## Computed values of formation energy, density of states near the Fermi level and volume per atom for crystals of 5 elements

For each of 6 crystals of 5 elements, we calculated the formation energy, density of states near the Fermi level and volume per atom with PBE, using CP2K 2026.2, and the results are collected in the table below.

| crystal | structure | formation energy (eV/atom) | DOS within 0.2 eV of the Fermi level (states/eV per atom) | volume per atom (Å³) |
|---|---|---|---|---|
| BaSrRuPbO6 | I-4 | -1.734 | 0.230 | 15.407 |
| SrNbTlWO6 | F-43m | -2.271 | 0.249 | 13.244 |
| CsSrNbWO6 | F-43m | -2.357 | 0.247 | 13.591 |
| BaSrTiRuO6 | F-43m | -2.459 | 0.240 | 12.850 |
| SrTiNbSnO6 | F-43m | -2.527 | 0.269 | 12.976 |
| KSrNbWO6 | F-43m | -2.528 | 0.236 | 12.946 |

A larger volume per atom and a higher formation energy tend to go together in these crystals, even if not every crystal fits the pattern. Look at CsSrNbWO6 and SrNbTlWO6 to see that the rule is not strict: CsSrNbWO6 has a larger volume per atom (13.591 Å³ against 13.244 Å³), but a lower formation energy (-2.357 eV/atom against -2.271 eV/atom). At one end of the range is BaSrRuPbO6, whose volume per atom is largest in the table at 15.407 Å³, and at the other end is BaSrTiRuO6, whose volume per atom is smallest, at 12.850 Å³.